# Effective hole mass, minimum direct gap and energy above the bulk of single layers

Calculations with rev-vdW-DF2 in VASP 6.6.1 gave the effective hole mass, minimum direct gap and energy above the bulk of 9 single layers. The table below shows the results.

| crystal | hole mass (mₑ) | minimum direct gap (eV) | energy above the bulk (J/m²) |
|---|---|---|---|
| TlF | 1.1 | 3.61 | 0.225 |
| Ge2Sn2TeS3 | 0.8 | 0.89 | 0.512 |
| MoS2 | 0.6 | 1.75 | 0.374 |
| PtMoSnSe6 | 0.5 | 0.48 | 0.393 |
| Sb4Te2Se3S | 0.5 | 1.01 | 0.371 |
| WMoS4 | 0.5 | 1.77 | 0.374 |
| Ge5Sn3Se4S4 | 0.3 | 0.97 | 0.500 |
| In6TeSe2S3 | 0.3 | 1.26 | 0.255 |
| Sn4SeS3 | 0.2 | 1.12 | 0.511 |

The minimum direct gap and the energy above the bulk tend to move in opposite directions. A larger minimum direct gap usually goes with a lower energy above the bulk. WMoS4 and In6TeSe2S3 are an exception. WMoS4 has the larger minimum direct gap (1.77 eV against 1.26 eV). Yet its energy above the bulk is higher, at 0.374 J/m² against 0.255 J/m². The comparison of Sn4SeS3 with PtMoSnSe6 also runs against the tendency. The minimum direct gap of Sn4SeS3 is 1.12 eV, and that of PtMoSnSe6 is 0.48 eV. The energy above the bulk of Sn4SeS3, however, is higher, at 0.511 J/m² compared with 0.393 J/m².